Minimum direct gap and surface energy computed for films that contain tantalum

For 10 films that contain tantalum, the minimum direct gap and surface energy were calculated with PBEsol in VASP and are given in the table.

| crystal | crystal structure | film | minimum direct gap (eV) | surface energy (J/m²) |
|---|---|---|---|---|
| TaSiC2(10-10) | P6_3mc | 5.5 Å | 0.275 | 1.90 |
| TaVO5(010) | P2_1/m | 7.4 Å | 1.763 | 0.57 |
| TaNbAg2O6(11-20) | R-3 | 10.9 Å | 1.786 | 0.78 |
| TaNbO5(100) | Pmn2_1 | 5.8 Å | 2.524 | 0.73 |
| TaGaO4(110) | I4_1/amd | 4.5 Å | 2.580 | 0.98 |
| NaTaO3(001) | Pnma | 10.9 Å | 2.921 | 1.14 |
| YTaO4(100) | P2_1 | 10.2 Å | 2.941 | 1.22 |
| Li2TaNbO6(010) | Amm2 | 9.8 Å | 3.075 | 0.21 |
| LaTaO4(001) | P2_1/c | 3.8 Å | 4.240 | 0.79 |
| TaAlO4(010) | Pbcn | 5.6 Å | 4.427 | 0.96 |

No clear relation between the minimum direct gap and the surface energy is seen in this table. A surface energy of 1.90 J/m² is calculated for TaSiC2(10-10), the highest value in the table. The lowest, 0.21 J/m², belongs to Li2TaNbO6(010). A mean surface energy of 0.57 J/m² is found for the 3 crystals that contain niobium, compared with 1.08 J/m² for the rest.